### Mean nearest-neighbour distance, degree of spin polarisation near the Fermi level and maximum atomic spin moment of crystals that contain thulium

Listed are 8 crystals that contain thulium with their mean nearest-neighbour distance, degree of spin polarisation near the Fermi level and maximum atomic spin moment, as calculated with r2SCAN in VASP. Mean atomic masses follow from the chemical formulas and are not results of the calculations.

| crystal | structure | mean nearest-neighbour distance (Å) | mean atomic mass (u) | degree of spin polarisation (%) | max. spin moment of an atom (μB) |
|---|---|---|---|---|---|
| TmAl3 | Cu3Au type | 2.9686 | 62.5 | 83.70 | 1.50 |
| TmNiP | half-Heusler | 2.5471 | 86.2 | 95.88 | 1.70 |
| TmNiAs | half-Heusler | 2.6067 | 100.8 | 95.03 | 1.68 |
| TmNiSb | half-Heusler | 2.7277 | 116.5 | 93.40 | 1.65 |
| TmAs | rock salt | 2.8916 | 121.9 | 90.08 | 1.63 |
| TmSb | rock salt | 3.1037 | 145.3 | 86.78 | 1.55 |
| TmNiBi | half-Heusler | 2.7882 | 145.5 | 92.45 | 1.62 |
| TmHg | CsCl type | 3.1942 | 184.8 | 87.90 | 1.44 |

The maximum atomic spin moment is largest for TmNiP, at 1.70 μB, and smallest for TmHg, at 1.44 μB. The maximum atomic spin moment and the mean nearest-neighbour distance largely run against each other: a larger maximum atomic spin moment usually comes with a smaller mean nearest-neighbour distance. The trend does not hold for TmAs and TmNiBi. With 1.63 μB against 1.62 μB, the maximum atomic spin moment of TmAs is larger, while its mean nearest-neighbour distance, 2.8916 Å against 2.7882 Å, is larger. Replacing one element by the next in its group lowers the maximum atomic spin moment each time: TmNiP 1.70 μB, TmNiAs 1.68 μB, TmNiSb 1.65 μB, TmNiBi 1.62 μB.